# Computed densities of states at the Fermi level of selected crystals of two elements

The following values of the densities of states at the Fermi level refer to 7 crystals of two elements and were obtained from WC calculations performed with SIESTA. All structures used here were previously relaxed with PBE. The column giving the mean atomic mass follows from the formula and therefore carries no computational uncertainty.

| crystal | structure | mean atomic mass (u) | DOS at the Fermi level (states/eV per atom) |
|---|---|---|---|
| CoSn | NiAs type | 88.8 | 0.775 |
| MnS | NiAs type | 43.5 | 0.021 |
| AuSn | NiAs type | 157.8 | 0.332 |
| RhSn | NiAs type | 110.8 | 0.363 |
| PtSn | NiAs type | 156.9 | 0.391 |
| CuSn | NiAs type | 91.1 | 0.324 |
| CrSn2 | P6_422 | 96.5 | 0.805 |

With 0.805 states/eV per atom, CrSn2 shows the highest density of states at the Fermi level of the set, while MnS, with 0.021 states/eV per atom, shows the lowest. Within this table, the mean atomic mass and the density of states at the Fermi level show no clear relation to each other.